For 18 crystals that contain selenium, the table gives the band gaps. These values come from calculations with PBE0, carried out in PySCF 2.15.1. Before these calculations, the structures had been relaxed with a different method, PBEsol. Unlike the other columns, the mean atomic mass needs no calculation beyond the chemical formula.

| crystal | structure | mean atomic mass (u) | band gap (eV) |
|---|---|---|---|
| In2CdSe4 | P-42m | 93.99 | 2.5 |
| NbCu3Se2S2 | Cmm2 | 63.20 | 3.2 |
| Pb2TeSe | P3m1 | 155.24 | 1.8 |
| Li2Se | antifluorite | 30.95 | 4.9 |
| SnPb3Se4 | Pm-3m | 132.02 | 0.0 |
| Hg4SeS3 | P-43m | 122.19 | 0.0 |
| Sn2Pb2Te3Se | C2/m | 139.20 | 0.7 |
| Hg2SeS | P3m1 | 128.05 | 0.5 |
| GeSeS | I2_12_12_1 | 61.22 | 3.3 |
| Pb3Se2S | Immm | 135.27 | 1.3 |
| TaCu3Se4 | P-43m | 85.93 | 3.3 |
| Cd2TeSe | R3m | 107.85 | 1.5 |
| CdHgSnSe4 | I-4 | 106.80 | 1.8 |
| GePb2Se3 | P-3m1 | 120.66 | 0.9 |
| AlAgSe2 | I-42d | 73.20 | 2.7 |
| Hg4TeSe3 | P-43m | 145.86 | 0.0 |
| Zn2TeSe | P-4m2 | 84.33 | 2.4 |
| Ag2Se | Pn-3m | 98.24 | 3.0 |

If we compare the mean atomic mass with the band gap, the one generally rises as the other falls, though not in every case. Pb2TeSe does not fit this tendency: its mean atomic mass is higher than that of Hg4SeS3 (155.24 u against 122.19 u), yet its band gap is larger (1.8 eV against 0.0 eV).